### Computed lattice parameter c, lattice thermal conductivity at 300 K and density for crystals of space group Cm

The table holds 6 crystals of space group Cm. It lists their lattice parameter c, lattice thermal conductivity at 300 K and density. UPET was used to compute these with PET-MAD-S 1.6.

```
crystal     c (Å)  lattice thermal conductivity at 300 K (W/(m K))  density (g/cm³)
ZnGaAgSe3    5.94                                             2.38              5.5
AlInBP3      5.44                                            26.32              3.6
Al2GaSb2As   6.01                                            26.36              4.5
AlInBAs3     5.64                                            22.66              5.0
ZnGaCuSe3    5.65                                             6.71              5.4
Al2GaSb2P    5.93                                            23.62              4.2
```

Of all crystals here, Al2GaSb2As has the highest lattice thermal conductivity at 300 K. Its value is 26.36 W/(m K). The lowest lattice thermal conductivity at 300 K is that of ZnGaAgSe3, at 2.38 W/(m K). Crystals with a higher lattice thermal conductivity at 300 K mostly have a lower density. This is a tendency, not a strict rule. Al2GaSb2As and AlInBP3 go against this tendency. Al2GaSb2As has the higher lattice thermal conductivity at 300 K, 26.36 W/(m K) against 26.32 W/(m K). Yet its density is higher, 4.5 g/cm³ against 3.6 g/cm³. AlInBP3 and Al2GaSb2As have nearly the same lattice thermal conductivity at 300 K, 26.32 W/(m K) and 26.36 W/(m K). Their density differs clearly, 3.6 g/cm³ against 4.5 g/cm³.